For 12 crystals of two elements, the minimum direct gaps were calculated with HSE06+D3(BJ) using VASP 6.6.1. The results are given below. Structural relaxation preceded these calculations and was carried out with r2SCAN+D3(BJ). No calculation is involved in the mean atomic mass, which is determined by the formula.

| crystal | mean atomic mass (u) | minimum direct gap (eV) |
|---|---|---|
| InSe (P6_3mc) | 97 | 1.17 |
| SiSe2 (Ibam) | 62 | 2.93 |
| InSe (R3m) | 97 | 1.15 |
| GeS2 (Ibam) | 46 | 3.21 |
| Tl2O (R-3m) | 142 | 1.28 |
| SiS2 (Ibam) | 31 | 4.26 |
| PBr5 (P4/nmm) | 72 | 0.76 |
| SeO2 (Aea2) | 37 | 3.40 |
| BS (R-3m) | 21 | 4.28 |
| As4S3 (R-3m) | 57 | 0.30 |
| NiO2 (CdI2 type) | 30 | 2.58 |
| AlSe (P6_3mc) | 53 | 2.98 |

At 4.28 eV, the minimum direct gap of BS is the largest in the set. That of As4S3, 0.30 eV, is the smallest. Across the table, the minimum direct gap generally falls as the mean atomic mass rises. The tendency does not hold for Tl2O and As4S3. The mean atomic mass of Tl2O is higher, 142 u against 57 u, but its minimum direct gap, 1.28 eV, is larger than that of As4S3, 0.30 eV.